### Calculated effective electron mass, band gap and effective hole mass of crystals that contain gallium

Effective electron mass, band gap and effective hole mass, calculated with LDA in SIESTA, for 8 crystals that contain gallium. Values are below. Crystal structures: relaxed with PBEsol first. The values here were calculated on those. Mean atomic mass here is a formula value, not an output of the runs.

| crystal | structure | mean atomic mass (u) | electron mass (mₑ) | band gap (eV) | hole mass (mₑ) |
|---|---|---|---|---|---|
| YAlGaInO6 | R3 | 40 | 0.327 | 2.756 | 2.10 |
| ScGa5N6 | R3 | 40 | 0.216 | 2.332 | 0.55 |
| AlGa5N6 | P3m1 | 38 | 0.200 | 2.292 | 0.53 |
| ScGaCu2O4 | P-31m | 38 | 0.598 | 1.684 | 2.23 |
| YAlGa2N4 | Pm | 39 | 0.192 | 1.342 | 1.72 |
| YAl2GaN4 | P2/m | 34 | 0.265 | 0.626 | 0.41 |
| Ga2AgAuS4 | P222_1 | 72 | 0.093 | 0.509 | 0.25 |
| AlGaInAs3 | Imm2 | 73 | 0.035 | 0.447 | 0.08 |

Most crystals here follow one pattern. The larger the effective electron mass, the larger the effective hole mass. A few break it. YAl2GaN4 is an exception with respect to YAlGa2N4. Its effective electron mass is larger (0.265 mₑ against 0.192 mₑ), but its effective hole mass is smaller (0.41 mₑ against 1.72 mₑ). Largest value of effective hole mass is for ScGaCu2O4 (2.23 mₑ). Smallest is for AlGaInAs3 (0.08 mₑ).